Computed densities of states near the Fermi level of selected crystals that contain palladium

This table gives densities of states near the Fermi level for 10 crystals that contain palladium. None of these values are measured. They come from PBE calculations carried out in CP2K 2026.2. Structural relaxation was done beforehand with PBEsol. No calculation was needed for the mean atomic mass, since it follows from the formula.

```json
[
  {"crystal": "Ti2NiPdSi4 (Pm)", "mean atomic mass (u)": 46.6, "DOS within 0.2 eV of the Fermi level (states/eV per atom)": 0.4},
  {"crystal": "NiPdSi2 (P2_1)", "mean atomic mass (u)": 55.3, "DOS within 0.2 eV of the Fermi level (states/eV per atom)": 0.3},
  {"crystal": "Al3Pd2 (P-3m1)", "mean atomic mass (u)": 58.8, "DOS within 0.2 eV of the Fermi level (states/eV per atom)": 0.2},
  {"crystal": "MgPd (CsCl type)", "mean atomic mass (u)": 65.4, "DOS within 0.2 eV of the Fermi level (states/eV per atom)": 0.4},
  {"crystal": "TiPdGe (P-62m)", "mean atomic mass (u)": 75.6, "DOS within 0.2 eV of the Fermi level (states/eV per atom)": 0.5},
  {"crystal": "Pd3Ru3Si2Ge (P-6)", "mean atomic mass (u)": 83.5, "DOS within 0.2 eV of the Fermi level (states/eV per atom)": 0.9},
  {"crystal": "MnPd2Ge (Heusler)", "mean atomic mass (u)": 85.1, "DOS within 0.2 eV of the Fermi level (states/eV per atom)": 0.5},
  {"crystal": "PdGe (P2_13)", "mean atomic mass (u)": 89.5, "DOS within 0.2 eV of the Fermi level (states/eV per atom)": 0.3},
  {"crystal": "CdAuPd6 (P4/mmm)", "mean atomic mass (u)": 118.5, "DOS within 0.2 eV of the Fermi level (states/eV per atom)": 1.0},
  {"crystal": "Pd5Pt3 (Cmm2)", "mean atomic mass (u)": 139.7, "DOS within 0.2 eV of the Fermi level (states/eV per atom)": 1.9}
]
```

The density of states near the Fermi level ranges from 0.2 states/eV per atom for Al3Pd2 to 1.9 states/eV per atom for Pd5Pt3. Crystals with a higher mean atomic mass mostly have a higher density of states near the Fermi level as well, though this is a tendency and not a strict rule. PdGe and TiPdGe go against this trend. PdGe has the higher mean atomic mass of the two (89.5 u against 75.6 u), yet its density of states near the Fermi level (0.3 states/eV per atom) is lower than that of TiPdGe (0.5 states/eV per atom).